## Outward shift of the neighbours and defect formation energy for a set of point defects in crystals that contain hafnium

Listed here are 19 point defects in crystals that contain hafnium together with their outward shift of the neighbours and defect formation energy, each calculated with PBEsol in the unnamed code.

| crystal | crystal structure | defect | mean outward shift of neighbours (Å) | defect formation energy (eV) |
|---|---|---|---|---|
| HfTi2NbO8 | Cm | Ti vacancy (site 2 of 2), cell of 35 atoms | 0.2 | 7.191 |
| ZrHfTi2Si8 | Amm2 | Si vacancy (site 4 of 6), cell of 35 atoms | 0.0 | 1.698 |
| Hf2CN | P-3m1 | N-on-C antisite, cell of 36 atoms | 0.0 | −2.401 |
| ZrHf4C5 | C2/m | Hf vacancy (site 2 of 2), cell of 29 atoms | 0.1 | 9.655 |
| ZrHfH4 | Imma | H vacancy (next to 6 H, 3 Hf and 1 Zr), cell of 23 atoms | 0.0 | 0.921 |
| HfTiN | Cmmm | Ti vacancy, cell of 23 atoms | 0.0 | 3.717 |
| HfSn3O8 | C222 | Sn vacancy (site 1 of 2), cell of 35 atoms | 0.3 | 12.548 |
| HfTiPb2O6 | Pmm2 | Ti-on-Pb antisite, cell of 30 atoms | −0.1 | −1.171 |
| Zr4HfSe10 | R-3m | Se vacancy (site 3 of 5), cell of 44 atoms | 0.0 | 0.534 |
| HfNbC2 | P4/mmm | C vacancy (next to 4 Hf and 2 Nb), cell of 31 atoms | 0.1 | 1.038 |
| HfTiTe4 | – | Te vacancy (next to 2 Hf and 1 Ti), sheet, cell of 35 atoms | 0.4 | 2.149 |
| Zr2HfTi3N6 | Cm | Ti vacancy (site 1 of 3), cell of 35 atoms | 0.1 | 3.269 |
| HfTi2CN2 | Imm2 | N vacancy (site 2 of 2), cell of 29 atoms | 0.1 | 2.778 |
| HfN | rock salt | N vacancy, cell of 31 atoms | 0.0 | 3.402 |
| HfTaNb2C4 | P4mm | Hf-on-Ta antisite, cell of 32 atoms | 0.0 | −0.747 |
| ZrHfSnSe6 | – | Hf-on-Zr antisite, sheet, cell of 36 atoms | 0.0 | 0.035 |
| MgHf2IN3 | P4/mmm | N vacancy (6-fold site), cell of 27 atoms | 0.1 | 3.781 |
| CaHf2PbO6 | Imm2 | Ca-on-Pb antisite, cell of 40 atoms | −0.1 | −4.160 |
| HfRe2 | P6_3/mmc | Re-on-Hf antisite, cell of 36 atoms | 0.0 | 1.358 |

Crystals with a higher defect formation energy tend to have a larger outward shift of the neighbours as well. The Ti vacancy in HfTiN and the C vacancy in HfNbC2 run against this tendency. The Ti vacancy in HfTiN has the higher defect formation energy of the two (3.717 eV against 1.038 eV), yet its outward shift of the neighbours is smaller (0.0 Å against 0.1 Å). Another exception concerns the Hf vacancy in ZrHf4C5 and the Te vacancy in HfTiTe4. Of the two, the Hf vacancy in ZrHf4C5 has the higher defect formation energy, 9.655 eV as opposed to 2.149 eV. Its outward shift of the neighbours, however, is smaller than that of the Te vacancy in HfTiTe4, at 0.1 Å against 0.4 Å. The highest defect formation energy in the table belongs to the Sn vacancy in HfSn3O8, at 12.548 eV. The lowest belongs to the Ca-on-Pb antisite in CaHf2PbO6, at −4.160 eV.